**Crystals that contain titanium and their calculated volumes per atom**

PBE calculations with the unnamed plane-wave code were performed for 9 crystals that contain titanium, and the resulting volumes per atom are given in the table. The values of the mean atomic mass are derived from the composition alone and are not results of the calculations.

```
crystal   structure  volume per atom (Å³)  mean atomic mass (u)
LiTiH3       I4/mcm                   8.8                    12
TiO2           C2/m                  12.2                    27
TiC            Cmmm                  12.9                    30
Zr2TiO6        C2/m                  13.0                    36
TiMoSi6      P4/mmm                  14.2                    39
TiNi        WC type                  15.0                    53
Ti3Al4Ni     P4/mmm                  15.3                    39
TiTa3Ge8       C222                  16.4                    98
Ti3Ta5         Cmmm                  18.0                   131
```

Crystals with a larger volume per atom tend to show a higher mean atomic mass as well. An exception is provided by Ti3Al4Ni and TiNi: Ti3Al4Ni has the larger volume per atom (15.3 Å³ against 15.0 Å³), yet its mean atomic mass is lower (39 u against 53 u). With 18.0 Å³, the volume per atom of Ti3Ta5 is the largest in the set. The smallest volume per atom, 8.8 Å³, is calculated for LiTiH3.